### Results for crystals that contain zinc: minimum direct gaps

The values below were calculated, not measured. They cover minimum direct gaps for 7 crystals that contain zinc and were obtained with PBE0 in VASP. These calculations used structures relaxed previously with PBEsol. The mean atomic mass needed no calculation beyond the formula.

```
crystal            mean atomic mass (u)  minimum direct gap (eV)
ZnSiN2 (Pna2_1)                    30.4                    5.921
Zn2As2O7 (C2/m)                    35.7                    4.930
Zn4TeS3 (Cm)                       60.7                    2.598
Zn2TeS (P3m1)                      72.6                    1.908
Li2TiZnH8 (P-1)                    11.3                    3.140
Zn2HgTeSe2 (P3m1)                 102.8                    1.626
Mg3ZnSi4As8 (P1)                   53.1                    2.581
```

Of the crystals listed, ZnSiN2 had the largest minimum direct gap, 5.921 eV, and Zn2HgTeSe2 the smallest minimum direct gap, 1.626 eV. On the whole, a higher mean atomic mass went with a smaller minimum direct gap in this table. ZnSiN2 and Li2TiZnH8 did not fit the tendency. ZnSiN2 had the higher mean atomic mass, 30.4 u against 11.3 u, and still the larger minimum direct gap, 5.921 eV against 3.140 eV. Of the crystals listed, 3 contain tellurium. Their mean minimum direct gap was 2.044 eV, that of the others 4.143 eV.